**Crystals of four elements: density, bulk modulus and Young's modulus**

This table contains 9 crystals of four elements with their density, bulk modulus and Young's modulus, calculated with MACE-MPA-0 in MACE. Whether each crystal can be synthesised is not determined by calculations of this kind, and some of them are hypothetical.

| crystal | structure | density (g/cm³) | bulk modulus (GPa) | Young's modulus (GPa) |
|---|---|---|---|---|
| Hf2TiSi3O12 | P2 | 3.9 | 64 | 63 |
| SrCaTeS | R3m | 4.0 | 41 | 64 |
| ZnSiSbP | I2_12_12_1 | 4.3 | 65 | 67 |
| BaYAg2O5 | P4/mmm | 6.4 | 86 | 75 |
| Ca4AsPO | P4/mmm | 2.9 | 58 | 94 |
| AlGa4As4P | I-4m2 | 4.6 | 72 | 95 |
| TiAlNiRh | P4mm | 7.3 | 180 | 150 |
| NaLiNi2O4 | P2/m | 4.7 | 108 | 165 |
| ThFe2SiC | Cmcm | 9.0 | 151 | 166 |

In most cases, the higher the density, the higher the bulk modulus. SrCaTeS departs from the tendency relative to Hf2TiSi3O12: density 4.0 g/cm³ against 3.9 g/cm³, bulk modulus 41 GPa against 64 GPa. Its bulk modulus is thus lower although its density is higher. Among the crystals listed, density is highest for ThFe2SiC and lowest for Ca4AsPO, with 9.0 g/cm³ and 2.9 g/cm³ respectively. Crystals that contain phosphorus (3 entries) have a mean density of 3.9 g/cm³, the others one of 5.9 g/cm³.